The formation energies in the following table are calculated values. They were obtained with r2SCAN in VASP 6.6.1 for 7 crystals of space group Cmme that contain oxygen. Unlike the other columns, the mean atomic mass comes straight from the formula and not from the calculations.

| crystal | mean atomic mass (u) | formation energy (eV/atom) |
|---|---|---|
| MgCuO2 | 30 | −1.86 |
| Li3InO2 | 28 | −1.36 |
| InCuO | 65 | −0.56 |
| InCu3O2 | 56 | −0.50 |
| InAgO | 80 | −0.38 |
| InAg3O2 | 78 | −0.27 |
| InAu3O2 | 123 | −0.15 |

As a tendency, a crystal with a higher formation energy also has a higher mean atomic mass. Not every pair fits. Take Li3InO2 (formation energy −1.36 eV/atom, mean atomic mass 28 u) and MgCuO2 (formation energy −1.86 eV/atom, mean atomic mass 30 u): Li3InO2 has the higher formation energy, yet its mean atomic mass is lower. With −0.15 eV/atom, the formation energy of InAu3O2 is the highest in this table. The formation energy of MgCuO2, −1.86 eV/atom, is the lowest. Look at the series InCu3O2 −0.50 eV/atom, InAg3O2 −0.27 eV/atom, InAu3O2 −0.15 eV/atom. One element goes down its group from left to right, and the formation energy increases every time.